Below are 12 single layers that contain tellurium. For each one, the table gives work function and density of states near the Fermi level. The values come from r2SCAN calculations in GPAW. Geometry: relaxed with PBEsol before the calculations shown here.

| crystal | work function (eV) | DOS within 0.2 eV of the Fermi level (states/eV per atom) |
|---|---|---|
| WTe2 | 4.508 | 0.138 |
| WMoTe4 | 4.541 | 0.159 |
| Ga2PbTe4 | 5.103 | 0.198 |
| MoTe2 | 4.538 | 0.214 |
| ZrSnTe4 | 5.354 | 0.254 |
| ZrTe2 | 4.921 | 0.286 |
| GaSbTe3 | 4.994 | 0.316 |
| ZrTiPTe2 | 5.090 | 0.391 |
| TiMoTe2Se2 | 4.783 | 0.465 |
| Ge2Bi2Te | 4.208 | 0.522 |
| VMoTe4 | 4.960 | 0.560 |
| TaMoTe4 | 5.061 | 0.621 |

The work function ranges from 4.208 eV for Ge2Bi2Te to 5.354 eV for ZrSnTe4. Is density of states near the Fermi level related to work function in this table? Not in any clear way. The work function of ZrTiPTe2 is 5.090 eV. For TaMoTe4, it is 5.061 eV, nearly the same. But the density of states near the Fermi level values are 0.391 states/eV per atom and 0.621 states/eV per atom.